Fermi velocity, density of states near the Fermi level and mean nearest-neighbour distance in a set of crystals that contain copper

Below you'll find Fermi velocity, density of states near the Fermi level and mean nearest-neighbour distance of 9 crystals that contain copper, as calculated with rVV10 in VASP. Mean atomic mass in the table comes from the formula, not from the calculations.

```
crystal	structure	mean atomic mass (u)	mean Fermi velocity (×10⁵ m/s)	DOS within 0.2 eV of the Fermi level (states/eV per atom)	mean nearest-neighbour distance (Å)
TiCu2Au	F-43m	92.98	3.085	0.88	2.689
ScCu	CsCl type	54.25	4.663	0.72	2.827
CuIrWMo	Pmm2	133.89	3.924	0.71	2.733
CuO	P4/nmm	39.77	4.661	0.52	1.968
Al2Cu	I4/mmm	39.17	11.381	0.35	2.655
Al2Cu	Immm	39.17	10.847	0.35	2.707
InCu2Au	F-43m	109.72	12.509	0.28	2.782
Cu2AuSn	F-43m	110.69	10.053	0.25	2.815
ZnCuO2	P4mm	40.23	5.037	0.24	1.990
```

In general, a higher density of states near the Fermi level goes with a lower Fermi velocity in this table. Not every crystal follows the trend. For Al2Cu (I4/mmm) the density of states near the Fermi level is 0.35 states/eV per atom, higher than the 0.24 states/eV per atom of ZnCuO2, and still its Fermi velocity (11.381 ×10⁵ m/s) is higher than that of ZnCuO2 (5.037 ×10⁵ m/s). Of all entries, InCu2Au shows the highest Fermi velocity, 12.509 ×10⁵ m/s, and TiCu2Au the lowest, 3.085 ×10⁵ m/s.